I computed the Fermi velocity, formation energy, volume per atom and density for 15 crystals of space group P4/mmm that contain rhodium with PBE, using VASP, and collect the results in the following table.

| crystal | mean Fermi velocity (×10⁵ m/s) | formation energy (eV/atom) | volume per atom (Å³) | density (g/cm³) |
|---|---|---|---|---|
| AlCu2Rh | 6.37 | -0.439 | 12.945 | 8.24 |
| TaCo2Rh | 2.98 | -0.340 | 12.974 | 12.85 |
| Fe2PdRh | 3.20 | -0.027 | 13.602 | 9.80 |
| Ga2RhRu | 5.72 | -0.501 | 13.894 | 10.26 |
| TiAlRh2 | 2.90 | -0.924 | 14.304 | 8.15 |
| RhRe | 5.05 | -0.057 | 14.355 | 16.72 |
| Al2RhMo | 5.40 | -0.498 | 14.432 | 7.27 |
| Mn2PdRh | 3.72 | -0.189 | 14.658 | 9.04 |
| Ti2RhRu | 3.66 | -0.724 | 14.761 | 8.43 |
| PtRh | 3.93 | -0.015 | 14.816 | 16.70 |
| Al3Rh | 7.21 | -0.490 | 15.329 | 4.98 |
| Ti2AlRh | 2.82 | -0.522 | 15.590 | 6.01 |
| NbRh | 5.95 | -0.428 | 15.845 | 10.26 |
| Ag2RhRu | 2.42 | 0.674 | 15.944 | 10.93 |
| La2ZnRh | 3.79 | -0.478 | 24.941 | 7.43 |

I find the highest density for RhRe (16.72 g/cm³) and the lowest for Al3Rh (4.98 g/cm³). In most cases, the crystal with the higher density also has the higher formation energy. One counterexample is Ga2RhRu compared with AlCu2Rh. Its density is higher (10.26 g/cm³ versus 8.24 g/cm³), while its formation energy is lower (-0.501 eV/atom versus -0.439 eV/atom). The mean density is 6.93 g/cm³ among the 5 crystals that contain aluminium and 11.24 g/cm³ among the others. The densities here are probably slightly too low, since PBE usually gives volumes slightly larger than measured.